Results for crystals that contain selenium: elastic constant C12, elastic constant C11 and volume per atom

Calculations were carried out with VASP at the r2SCAN level for 6 crystals that contain selenium. The elastic constant C12, elastic constant C11 and volume per atom obtained are listed below. The mean atomic mass is not a result of the calculations but follows directly from the chemical formula.

| crystal | C12 (GPa) | C11 (GPa) | mean atomic mass (u) | volume per atom (Å³) |
|---|---|---|---|---|
| Cu2Se (Pn-3m) | 58 | 55 | 69 | 23.163 |
| Ga2SiSe (I-42d) | 49 | 98 | 62 | 23.158 |
| Ga2GeSe (I-42d) | 46 | 91 | 73 | 23.769 |
| CdSe (rock salt) | 46 | 120 | 96 | 23.079 |
| MgSe (wurtzite) | 42 | 76 | 52 | 26.189 |
| Mg2TeSe (I-42d) | 38 | 56 | 64 | 29.713 |

The volume per atom and the elastic constant C12 are found to change in opposite directions in most cases. Not every pair fits. For Cu2Se the volume per atom is 23.163 Å³ and the elastic constant C12 is 58 GPa. For CdSe they are 23.079 Å³ and 46 GPa. The elastic constant C12 of Cu2Se is higher, although its volume per atom is larger. The volume per atom ranges from 23.079 Å³ for CdSe to 29.713 Å³ for Mg2TeSe.